We look at 8 films that contain zinc. Their mean nearest-neighbour distance, electron affinity and ionisation energy were calculated with LDA. The code was GPAW.

```
crystal           crystal structure                    film  mean nearest-neighbour distance (Å)  electron affinity (eV)  ionisation energy (eV)
ZnGeAs2(110)                      –  8 Å, As at the surface                                 2.38                     4.8                   5.091
ZnGeN2(100)                  Pna2_1                   8.1 Å                                 1.83                     4.6                   5.764
Zn2Ge2BiAs3(110)                  –  8 Å, Bi at the surface                                 2.42                     4.5                   4.537
ZnTe(110)               zinc blende                   6.4 Å                                 2.55                     4.0                   5.332
ZnSe(110)               zinc blende                   9.8 Å                                 2.37                     4.0                   5.788
Zn2CdSe3(11-20)                P3m1                   4.0 Å                                 2.37                     3.8                   5.924
Zn2AsBr(11-20)                  R3m                   4.1 Å                                 2.34                     3.6                   5.939
BaZn2As2(010)                  Pnma                   4.2 Å                                 2.54                     3.1                   3.992
```

The largest electron affinity in the table belongs to ZnGeAs2(110). The smallest belongs to BaZn2As2(010). Ionisation energy does not tell us much about electron affinity here. There is no clear pattern. Group the crystals. 3 of them contain germanium, with a mean electron affinity of 4.6 eV. The others give a mean of 3.7 eV.